Log entry: work function and density of states near the Fermi level of films with (010) faces

The table below lists work function and density of states near the Fermi level for 9 films with (010) faces, all calculated with rev-vdW-DF2 in CP2K. The structures used here were relaxed with PBEsol first.

<table>
<tr><th>crystal</th><th>crystal structure</th><th>film</th><th>work function (eV)</th><th>DOS within 0.2 eV of the Fermi level (states/eV per atom)</th></tr>
<tr><td>WMo2(010)</td><td>Fmmm</td><td>11.1 Å</td><td>4.80</td><td>0.77</td></tr>
<tr><td>HfTiN(010)</td><td>Cmmm</td><td>14.9 Å</td><td>3.66</td><td>0.76</td></tr>
<tr><td>HfTiRuN3(010)</td><td>Imm2</td><td>4.1 Å</td><td>3.97</td><td>0.72</td></tr>
<tr><td>PtTeSe(010)</td><td>Cm</td><td>7.8 Å</td><td>4.96</td><td>0.56</td></tr>
<tr><td>Nb10Bi6As9P5(010)</td><td>–</td><td>8 Å, Bi at the surface</td><td>4.37</td><td>0.51</td></tr>
<tr><td>PdSi(010)</td><td>Pnma</td><td>3.5 Å</td><td>4.68</td><td>0.50</td></tr>
<tr><td>HfSi(010)</td><td>Pnma</td><td>7.5 Å</td><td>3.82</td><td>0.46</td></tr>
<tr><td>GaIn3Te4(010)</td><td>P-1</td><td>7.0 Å</td><td>4.49</td><td>0.45</td></tr>
<tr><td>PdPtSi2(010)</td><td>P2_1/m</td><td>5.3 Å</td><td>4.89</td><td>0.39</td></tr>
</table>

Of all crystals in the table, WMo2(010) has the highest density of states near the Fermi level (0.77 states/eV per atom) and PdPtSi2(010) the lowest density of states near the Fermi level (0.39 states/eV per atom). Work function and density of states near the Fermi level look unrelated in this set, at least as far as we can tell from the table. The 3 crystals that contain silicon have a mean density of states near the Fermi level of 0.45 states/eV per atom. For the others the mean is 0.63 states/eV per atom.